Below are the longitudinal speed of sound, Poisson's ratio and basal-plane phonon-limited electron mobility at 300 K of 11 crystals that contain indium. These were computed, not measured. We used PBEsol as run in Quantum ESPRESSO. The mobility also draws on other calculations: HSE06 bands from VASP, and GGA electron–phonon couplings from Quantum ESPRESSO.

```
crystal   structure  longitudinal speed of sound (km/s)  Poisson's ratio  basal-plane phonon-limited electron mobility at 300 K (cm²/(V s))
Ga2InN3        P3m1                                6.47            0.293                                                            1810.05
Y2InN3        P-3m1                                6.64            0.267                                                             205.15
AlIn2N3        P3m1                                6.28            0.316                                                            1545.75
AlInAs2         R3m                                4.72            0.283                                                            1879.87
AlInO3          R3m                                7.38            0.305                                                             329.93
ScInN2        P-4m2                                6.15            0.359                                                             644.81
YInN2          P3m1                                5.22            0.360                                                             895.30
InAlN2         R-3m                                7.63            0.241                                                            1027.10
ScAlInN3       P3m1                                8.06            0.248                                                             186.86
YScInN3        P3m1                                7.10            0.262                                                             180.07
AlInAs2       P-4m2                                4.72            0.283                                                            3255.63
```

The basal-plane phonon-limited electron mobility at 300 K ranged from 180.07 cm²/(V s) for YScInN3 to 3255.63 cm²/(V s) for AlInAs2 (P-4m2). A higher longitudinal speed of sound generally went with a lower basal-plane phonon-limited electron mobility at 300 K. This was a tendency, not a strict rule. Compare Ga2InN3 with YInN2. The longitudinal speed of sound of Ga2InN3 was 6.47 km/s, that of YInN2 was 5.22 km/s. The basal-plane phonon-limited electron mobility at 300 K came to 1810.05 cm²/(V s) and 895.30 cm²/(V s). So the basal-plane phonon-limited electron mobility at 300 K of Ga2InN3 was higher, against the tendency. Among the crystals that contain scandium, 3 in all, the basal-plane phonon-limited electron mobility at 300 K averaged 337.25 cm²/(V s). The remaining crystals averaged 1368.60 cm²/(V s).